**Point defects in crystals that contain cadmium: calculated gap between filled and empty levels, outward shift of the neighbours, defect formation energy and maximum shift of a host atom**

The table below lists the gap between filled and empty levels, outward shift of the neighbours, defect formation energy and maximum shift of a host atom of 9 point defects in crystals that contain cadmium, all of which were calculated with PBEsol in the unnamed plane-wave code.

```
crystal        crystal structure                                                                 defect  gap between filled and empty levels (eV)  mean outward shift of neighbours (Å)  defect formation energy (eV)  max. shift of a host atom (Å)
Cd3SeS2                     P3m1                              S vacancy (site 1 of 2), cell of 53 atoms                                       1.0                                  -0.3                          2.90                          0.840
Cd5HgS6                     P3m1                              S vacancy (site 1 of 6), cell of 35 atoms                                       0.8                                  -0.4                          2.77                          0.686
Zn2Cd2SeS3                  P3m1                             S vacancy (next to 4 Cd), cell of 31 atoms                                       1.2                                  -0.4                          2.66                          0.514
Cd2AsP3                       C2                                           As vacancy, cell of 23 atoms                                       0.0                                  -0.6                          1.91                          0.653
ZnCdSeS                     Pmm2  S vacancy, +0.75% biaxial strain in the (100) plane, cell of 31 atoms                                       1.5                                  -0.1                          2.96                          0.682
ZnCd2Hg3Te3S3                 Cm                      Te-on-Hg antisite (site 1 of 2), cell of 36 atoms                                       0.0                                   0.1                          1.73                          0.309
NaCdSb                      Pnma                                    Cd-on-Na antisite, cell of 24 atoms                                       0.0                                   0.0                          1.48                          0.196
Cd5TeSeS3                    R3m                             Cd vacancy (site 4 of 5), cell of 29 atoms                                       0.0                                  -0.1                          3.49                          0.365
ZnCdTe2                       Cm                             Te vacancy (site 4 of 4), cell of 31 atoms                                       1.3                                  -0.1                          2.55                          0.931
```

The largest maximum shift of a host atom in the table belongs to the Te vacancy in ZnCdTe2 (0.931 Å), and the smallest to the Cd-on-Na antisite in NaCdSb (0.196 Å). Looking across the table, the gap between filled and empty levels and the maximum shift of a host atom mostly move together, so that a larger gap between filled and empty levels usually comes with a larger maximum shift of a host atom. This tendency does not hold everywhere. The S vacancy in Zn2Cd2SeS3 has a larger gap between filled and empty levels than the S vacancy in Cd5HgS6 (1.2 eV against 0.8 eV), yet its maximum shift of a host atom of 0.514 Å is smaller than the 0.686 Å of the S vacancy in Cd5HgS6. Each defect is treated as neutral, and its energy is calculated for atoms exchanged with the pure elements.